Calculated mean nearest-neighbour distance, shear modulus and elastic constant C11 for crystals with the rock-salt structure

The table lists 9 crystals with the rock-salt structure with their mean nearest-neighbour distance, shear modulus and elastic constant C11. We calculated these values with rSCAN, using VASP.

```
crystal  mean nearest-neighbour distance (Å)  shear modulus (GPa)  C11 (GPa)
TiN                                    2.115                  201      643.4
VN                                     2.048                  176      673.4
HfN                                    2.254                  173      638.1
ZrN                                    2.291                  161      566.9
MgO                                    2.093                  140      325.2
CaO                                    2.398                   82      240.0
BaO                                    2.768                   38      133.3
BaS                                    3.222                   26       99.8
BaTe                                   3.544                   18       72.0
```

We observe an inverse trend between the elastic constant C11 and the mean nearest-neighbour distance. Exceptions may occur. Compare HfN with MgO. The elastic constant C11 is higher for HfN (638.1 GPa against 325.2 GPa). The mean nearest-neighbour distance is larger for HfN (2.254 Å against 2.093 Å).